In the table that follows, 11 point defects in crystals that contain gallium are listed together with their maximum gap near the Fermi level, distance to the site's neighbours and change in volume per atom, as calculated with PBE in GPAW 26.7.0.

| crystal | crystal structure | defect | max. gap near the Fermi level (eV) | mean distance to neighbours (Å) | change in volume (%) |
|---|---|---|---|---|---|
| LiGaAsI | R3m | 25% Cd | 0.5 | 2.8455 | 5.87 |
| Ga7Te10 | R32 | Sb-doped, cell of 34 atoms | 0.9 | 2.6718 | 1.90 |
| AlGa4As5 | R3m | In-doped, cell of 30 atoms | 0.3 | 2.6300 | 1.37 |
| LiGaS2 | I-42d | Br-doped, cell of 32 atoms | 2.3 | 2.6233 | 2.50 |
| Al2GaAs3 | I-4m2 | 6.67% S | 1.0 | 2.4985 | -0.01 |
| Ga3AlAs4 | Pm | 8.33% Zn | 0.5 | 2.4689 | -0.30 |
| AlGa2As3 | Imm2 | Ge-doped, cell of 30 atoms | 0.6 | 2.4687 | 0.30 |
| Al4Ga3As7 | R3m | Zn-doped, cell of 42 atoms | 0.6 | 2.4666 | -0.19 |
| Al5GaAs6 | P3m1 | 5% Si | 0.6 | 2.4432 | -0.14 |
| GaAlAs2 | R3m | Si-doped, cell of 28 atoms | 0.8 | 2.4357 | -0.07 |
| Ga2Se3 | Cc | 25% Si | 0.4 | 2.3799 | 2.36 |

The maximum gap near the Fermi level ranges from 0.3 eV for In-doped AlGa4As5 to 2.3 eV for Br-doped LiGaS2. Within this set of crystals, the maximum gap near the Fermi level shows no evident dependence on the distance to the site's neighbours. The crystals In-doped AlGa4As5 and Br-doped LiGaS2 have nearly the same distance to the site's neighbours (2.6300 Å and 2.6233 Å), yet their maximum gaps near the Fermi level differ clearly (0.3 eV and 2.3 eV).